The table below lists the elastic constant C33, maximum zone-centre phonon frequency without LO shift and longitudinal speed of sound of 11 crystals of three elements, calculated with MACE-MPA-0 in MACE.

```
crystal            C33 (GPa)  max. phonon at Γ, no LO shift (cm⁻¹)  longitudinal speed of sound (km/s)
Al2CoPt (P4/mmm)      225.88                                   325                               5.453
GdYO2 (R3m)           126.92                                   336                               4.529
Ti2Nb3N5 (R-3m)       338.43                                   531                               7.980
Mn4CoP (P4/mcc)       280.75                                   381                               5.696
Sr3Rh2O7 (I4/mmm)     219.08                                   553                               5.712
CoIrRu2 (P3m1)        504.53                                   238                               6.175
TiSiC2 (R3m)          230.10                                   615                               8.214
V4ZnC3 (P6_3/mmc)     414.99                                   630                               8.197
In3Ni9C (P4/mmm)      199.92                                   517                               5.230
Rb6PbO5 (I4mm)         41.66                                   494                               3.313
Ta6As5P (P-62m)       403.71                                   292                               5.568
```

At 8.214 km/s, TiSiC2 has the highest longitudinal speed of sound in the table, and Rb6PbO5, at 3.313 km/s, has the lowest. Crystals with a higher elastic constant C33 generally have a higher longitudinal speed of sound as well.

Compared with TiSiC2, CoIrRu2 has a higher elastic constant C33 (504.53 GPa versus 230.10 GPa) but a lower longitudinal speed of sound (6.175 km/s versus 8.214 km/s), contrary to the general pattern. Averaged over the 3 crystals that contain oxygen, the longitudinal speed of sound is 4.518 km/s. The remaining crystals give a mean of 6.564 km/s.